## Worked example: elastic constant C11, elastic constant C33 and mean nearest-neighbour distance for crystals that contain antimony

This exercise uses calculated data for 10 crystals that contain antimony. The table gives elastic constant C11, elastic constant C33 and mean nearest-neighbour distance, obtained with SevenNet-0 in SevenNet 0.13.0.

```
crystal,structure,C11 (GPa),C33 (GPa),mean nearest-neighbour distance (Å)
Ag2BiSb,P-6m2,53.4,115,2.87
Al2SbAs,P-4m2,86.6,82,2.55
AlGaInSb3,P3m1,59.6,65,2.72
In2SbP,R3m,54.4,63,2.65
In3TlSb4,P3m1,51.6,60,2.87
GaIn2Sb3,P3m1,53.9,58,2.79
LiSbSe2,R-3m,67.4,49,2.85
K4NaCuSb2,R-3m,27.5,35,3.13
KBa4Sb3O,I4/mcm,30.8,34,2.90
KNaSb2O6,R3,157.8,25,2.11
```

Compare any two crystals in the table. In most cases, the one with the larger mean nearest-neighbour distance has the lower elastic constant C11. An exception to the trend: LiSbSe2 has a larger mean nearest-neighbour distance than In2SbP (2.85 Å against 2.65 Å), but a higher elastic constant C11 (67.4 GPa against 54.4 GPa).